Crystals of three elements, calculated Fermi velocity and density of states near the Fermi level

For 9 crystals of three elements, Fermi velocity and density of states near the Fermi level were calculated with LDA using Elk 10.4.9. The results are tabulated below. The calculations use structures relaxed with PBEsol. The mean atomic mass is not a calculated result but follows from the formula.

| crystal | structure | mean Fermi velocity (×10⁵ m/s) | mean atomic mass (u) | DOS within 0.2 eV of the Fermi level (states/eV per atom) |
|---|---|---|---|---|
| Zn2SeS | R-3m | 4.0 | 60.4 | 0.3 |
| ZrTaC2 | P4/mmm | 7.3 | 74.0 | 0.3 |
| Li2MgIn | Heusler | 10.0 | 38.3 | 0.3 |
| Al2SbP | R-3m | 8.7 | 51.7 | 0.4 |
| WSiC2 | R3m | 3.4 | 59.0 | 0.4 |
| TaVC | P3m1 | 2.5 | 81.3 | 0.4 |
| WMoN2 | P-6m2 | 6.3 | 77.0 | 0.5 |
| TiVGe2 | Pmmm | 3.7 | 61.0 | 0.7 |
| Ta2CuW | P4/mmm | 3.3 | 152.3 | 0.9 |

Crystals with a higher Fermi velocity mostly have a lower mean atomic mass. The trend does not hold for ZrTaC2 and WSiC2. With 7.3 ×10⁵ m/s against 3.4 ×10⁵ m/s, the Fermi velocity of ZrTaC2 is higher, while its mean atomic mass, 74.0 u against 59.0 u, is higher. The Fermi velocity is higher for WMoN2 (6.3 ×10⁵ m/s) than for TiVGe2 (3.7 ×10⁵ m/s), but the mean atomic mass is higher for WMoN2 (77.0 u) than for TiVGe2 (61.0 u), so this pair is another exception. Of the crystals listed, Li2MgIn has the highest Fermi velocity (10.0 ×10⁵ m/s) and TaVC the lowest Fermi velocity (2.5 ×10⁵ m/s).